### Computed band gaps of selected crystals of space group Pmc2_1

For 15 crystals of space group Pmc2_1, we calculated the band gaps with LDA, using Quantum ESPRESSO 7.5, and collect the results in the following table. The crystal structures used here had been relaxed beforehand with PBEsol. The mean atomic mass is given for reference. It depends only on the formula and was not computed.

| crystal | mean atomic mass (u) | band gap (eV) |
|---|---|---|
| ScAlN2 | 25 | 1.608 |
| CdCuGeO4 | 45 | 0.000 |
| ZrTiO4 | 34 | 2.737 |
| BaTi2PbO6 | 54 | 2.067 |
| ZnCdGeO4 | 45 | 0.978 |
| In2PN | 69 | 0.000 |
| TiWSi2 | 72 | 0.000 |
| FeNiB2 | 34 | 0.000 |
| TiSiO4 | 23 | 3.700 |
| TaNbO5 | 51 | 2.677 |
| Ni2SiGe | 55 | 0.000 |
| ScGaN2 | 36 | 2.482 |
| GaInN2 | 53 | 0.560 |
| AlBN2 | 16 | 3.973 |
| Mn2AsP | 54 | 0.000 |

- BaTi2PbO6 and Ni2SiGe have nearly the same mean atomic mass (54 u and 55 u), but their band gap differs clearly: 2.067 eV for BaTi2PbO6 and 0.000 eV for Ni2SiGe.
- In most cases, a higher mean atomic mass goes together with a smaller band gap.
- BaTi2PbO6 is an exception to this trend: its mean atomic mass is higher than that of FeNiB2 (54 u against 34 u), yet its band gap is larger (2.067 eV against 0.000 eV).
- The mean band gap is 0.326 eV for the 3 crystals that contain germanium and 1.650 eV for all other entries.